### Substitution energy and maximum atomic spin moment computed for point defects in crystals that contain nitrogen

We calculated the substitution energy and maximum atomic spin moment of 7 point defects in crystals that contain nitrogen with LDA, using VASP 6.6.1. The results are listed below.

| crystal | crystal structure | defect | substitution energy (eV) | max. spin moment of an atom (μB) |
|---|---|---|---|---|
| GaAlN2 | P-4m2 | Ge-doped, cell of 32 atoms | 7.17 | 0.3 |
| H4NF | P6_3mc | Si-doped, cell of 36 atoms | 7.10 | 0.2 |
| MgSiN2 | Pna2_1 | C-doped, cell of 32 atoms | 4.94 | 0.3 |
| Y2ScAlN4 | R-3m | C-doped, cell of 32 atoms | 4.32 | 0.2 |
| Si3Ge3N8 | Pm | C-doped, cell of 28 atoms | 3.64 | 0.3 |
| Ge3N4 | P31c | C-doped, cell of 28 atoms | 3.63 | 0.4 |
| Al2InAsN2 | I-4m2 | Fe-doped, cell of 30 atoms | 0.91 | 3.2 |

The substitution energy is highest for Ge-doped GaAlN2, at 7.17 eV, and lowest for Fe-doped Al2InAsN2, at 0.91 eV. There is a tendency for the maximum atomic spin moment to be smaller when the substitution energy is higher. The tendency does not hold for Ge-doped GaAlN2 and C-doped Y2ScAlN4. Although Ge-doped GaAlN2 has a higher substitution energy (7.17 eV against 4.32 eV), its maximum atomic spin moment of 0.3 μB is larger than the 0.2 μB of C-doped Y2ScAlN4. All defects here are neutral, and their energies are for atoms exchanged with the pure elements.